Computed density, band gap, formation energy and volume per atom for a set of crystals that contain arsenic

For 14 crystals that contain arsenic, the density, band gap, formation energy and volume per atom listed here were obtained from calculations with LAK, carried out in VASP.

| crystal | structure | density (g/cm³) | band gap (eV) | formation energy (eV/atom) | volume per atom (Å³) |
|---|---|---|---|---|---|
| Ga3InAs4 | P-4m2 | 5.09 | 0.7 | −0.461 | 25.418 |
| Ga3As2P | I-4m2 | 4.71 | 1.5 | −0.507 | 22.900 |
| GaNi5As | P4/mmm | 8.30 | 0.0 | −0.224 | 12.521 |
| In5AsP4 | I-4m2 | 4.70 | 1.1 | −0.464 | 27.311 |
| SrBiAsO6 | P312 | 5.96 | 2.1 | −1.726 | 14.476 |
| AlGaAsN | P3m1 | 4.64 | 0.0 | −0.396 | 16.622 |
| Ca3AsBr3 | Pm-3m | 3.42 | 2.2 | −2.095 | 30.203 |
| InAs | wurtzite | 5.25 | 0.3 | −0.448 | 30.022 |
| AlSbAs2 | P-4m2 | 4.26 | 0.0 | 0.015 | 29.088 |
| Al3Ga2Sb4As | Cm | 4.44 | 0.9 | −0.298 | 29.259 |
| Al2AsN | P-4m2 | 3.73 | 0.0 | −0.642 | 15.924 |
| Mg2As2O7 | C2/m | 3.92 | 4.3 | −2.135 | 11.956 |
| Al2AsP | P-4m2 | 3.00 | 2.0 | −0.665 | 22.101 |
| AlInSbAs | R3m | 4.64 | 0.5 | −0.378 | 30.264 |

As a rule, the formation energy and the band gap move in opposite directions in this table, although individual crystals may depart from this. The tendency does not hold for Al3Ga2Sb4As and Al2AsN. With a formation energy of −0.298 eV/atom, Al3Ga2Sb4As lies above Al2AsN at −0.642 eV/atom, yet the band gap of Al3Ga2Sb4As is larger, with 0.9 eV against 0.0 eV. Of the crystals in the table, AlSbAs2 has the highest formation energy, at 0.015 eV/atom, and Mg2As2O7 the lowest, at −2.135 eV/atom. A similar formation energy, −2.095 eV/atom for Ca3AsBr3 and −2.135 eV/atom for Mg2As2O7, is accompanied here by a distinct difference in band gap, 2.2 eV as compared with 4.3 eV. Whether each of these crystals can actually be prepared is not established by such calculations. Some are known only as theoretical structures.